The table lists the mean nearest-neighbour distance and density of 14 crystals that contain gallium, calculated with CHGNet 0.3.0 in the chgnet package. The column for mean atomic mass is derived from the formula of each crystal and involves no calculation.

```json
[
  {"crystal": "Al3GaP4", "structure": "P-43m", "mean nearest-neighbour distance (Å)": 2.3838, "density (g/cm³)": 2.722, "mean atomic mass (u)": 34.32},
  {"crystal": "Al2GaP3", "structure": "P3m1", "mean nearest-neighbour distance (Å)": 2.3754, "density (g/cm³)": 2.872, "mean atomic mass (u)": 36.10},
  {"crystal": "AlGaS3", "structure": "C2/m", "mean nearest-neighbour distance (Å)": 2.3198, "density (g/cm³)": 3.321, "mean atomic mass (u)": 38.58},
  {"crystal": "AlGaIn2P4", "structure": "Cm", "mean nearest-neighbour distance (Å)": 2.4253, "density (g/cm³)": 4.050, "mean atomic mass (u)": 56.28},
  {"crystal": "Mg2GaAgSe4", "structure": "Pmn2_1", "mean nearest-neighbour distance (Å)": 2.5092, "density (g/cm³)": 4.257, "mean atomic mass (u)": 67.76},
  {"crystal": "Al2GaSb2As", "structure": "Imm2", "mean nearest-neighbour distance (Å)": 2.5521, "density (g/cm³)": 4.445, "mean atomic mass (u)": 73.69},
  {"crystal": "AlGaIn2As4", "structure": "Pmm2", "mean nearest-neighbour distance (Å)": 2.5592, "density (g/cm³)": 4.906, "mean atomic mass (u)": 78.25},
  {"crystal": "GaMo4S8", "structure": "F-43m", "mean nearest-neighbour distance (Å)": 2.3421, "density (g/cm³)": 4.975, "mean atomic mass (u)": 54.62},
  {"crystal": "Ga4PN3", "structure": "P-43m", "mean nearest-neighbour distance (Å)": 2.0777, "density (g/cm³)": 5.111, "mean atomic mass (u)": 43.99},
  {"crystal": "Ga2In2SbAs2P", "structure": "C2", "mean nearest-neighbour distance (Å)": 2.4960, "density (g/cm³)": 5.162, "mean atomic mass (u)": 83.96},
  {"crystal": "AlGa3In3Sb7", "structure": "R3m", "mean nearest-neighbour distance (Å)": 2.7312, "density (g/cm³)": 5.207, "mean atomic mass (u)": 102.35},
  {"crystal": "TiGa3", "structure": "I4/mmm", "mean nearest-neighbour distance (Å)": 2.7066, "density (g/cm³)": 6.669, "mean atomic mass (u)": 64.26},
  {"crystal": "LiGa2Pd", "structure": "Heusler", "mean nearest-neighbour distance (Å)": 2.6873, "density (g/cm³)": 7.025, "mean atomic mass (u)": 63.20},
  {"crystal": "MnGaNi2", "structure": "Heusler", "mean nearest-neighbour distance (Å)": 2.5066, "density (g/cm³)": 8.288, "mean atomic mass (u)": 60.51}
]
```

Across the table, AlGa3In3Sb7 is at the top end of the mean nearest-neighbour distance range with 2.7312 Å, and Ga4PN3 is at the bottom end with 2.0777 Å. In general, a larger mean nearest-neighbour distance goes with a higher mean atomic mass in this table. One exception is LiGa2Pd compared with Ga2In2SbAs2P. Its mean nearest-neighbour distance of 2.6873 Å exceeds the 2.4960 Å of Ga2In2SbAs2P, while its mean atomic mass of 63.20 u is lower than the 83.96 u of Ga2In2SbAs2P. Likewise, Al3GaP4 has a larger mean nearest-neighbour distance than Ga4PN3 (2.3838 Å and 2.0777 Å), while its mean atomic mass of 34.32 u is lower than the 43.99 u found for Ga4PN3. AlGa3In3Sb7 and TiGa3 have nearly the same mean nearest-neighbour distance (2.7312 Å and 2.7066 Å) but clearly different mean atomic mass (102.35 u and 64.26 u).